Calculated values of volume per atom, elastic constant C44 and Debye temperature for crystals that contain oxygen

For 14 crystals that contain oxygen, I calculated the volume per atom, elastic constant C44 and Debye temperature with rigid-ion Morse as implemented in LAMMPS. The results are collected in the following table.

```json
[
  {"crystal": "TiO2", "structure": "Pa-3", "volume per atom (Å³)": 9.926, "C44 (GPa)": 102.54, "elastic Debye temperature (K)": 756},
  {"crystal": "Mg2ZrTiO6", "structure": "P4/mmm", "volume per atom (Å³)": 12.667, "C44 (GPa)": 72.19, "elastic Debye temperature (K)": 711},
  {"crystal": "Ca2ZrTiO6", "structure": "P4/mmm", "volume per atom (Å³)": 12.840, "C44 (GPa)": 79.65, "elastic Debye temperature (K)": 693},
  {"crystal": "Zr2TiSiO8", "structure": "I-4m2", "volume per atom (Å³)": 11.639, "C44 (GPa)": 57.30, "elastic Debye temperature (K)": 628},
  {"crystal": "SiGeSn2O8", "structure": "I-4m2", "volume per atom (Å³)": 11.216, "C44 (GPa)": 61.49, "elastic Debye temperature (K)": 537},
  {"crystal": "MgSnO3", "structure": "R-3", "volume per atom (Å³)": 11.453, "C44 (GPa)": 53.96, "elastic Debye temperature (K)": 520},
  {"crystal": "Ba2ZrSnO6", "structure": "P4/mmm", "volume per atom (Å³)": 14.428, "C44 (GPa)": 89.40, "elastic Debye temperature (K)": 520},
  {"crystal": "Ba2TiSnO6", "structure": "P4/mmm", "volume per atom (Å³)": 13.415, "C44 (GPa)": 111.65, "elastic Debye temperature (K)": 517},
  {"crystal": "Ba3TiSn2O9", "structure": "P4/mmm", "volume per atom (Å³)": 13.643, "C44 (GPa)": 106.57, "elastic Debye temperature (K)": 508},
  {"crystal": "Mg4Zn3NiO8", "structure": "P3m1", "volume per atom (Å³)": 11.870, "C44 (GPa)": 40.82, "elastic Debye temperature (K)": 415},
  {"crystal": "Zn5CoO6", "structure": "P3m1", "volume per atom (Å³)": 11.683, "C44 (GPa)": 42.53, "elastic Debye temperature (K)": 381},
  {"crystal": "Sr6SnO8", "structure": "Fm-3m", "volume per atom (Å³)": 17.551, "C44 (GPa)": 35.26, "elastic Debye temperature (K)": 372},
  {"crystal": "GeO2", "structure": "R32", "volume per atom (Å³)": 20.267, "C44 (GPa)": 27.35, "elastic Debye temperature (K)": 291},
  {"crystal": "BaO", "structure": "NiAs type", "volume per atom (Å³)": 20.886, "C44 (GPa)": 34.29, "elastic Debye temperature (K)": 253}
]
```

There is a general tendency for the elastic constant C44 to be higher when the Debye temperature is higher. The tendency does not hold for Mg2ZrTiO6 and Ba2TiSnO6. The Debye temperature of Mg2ZrTiO6 is higher (711 K, against 517 K for Ba2TiSnO6). Its elastic constant C44 is lower (72.19 GPa, against 111.65 GPa). Ba2TiSnO6 has the highest elastic constant C44 in the table, at 111.65 GPa, while the lowest elastic constant C44, 27.35 GPa, belongs to GeO2.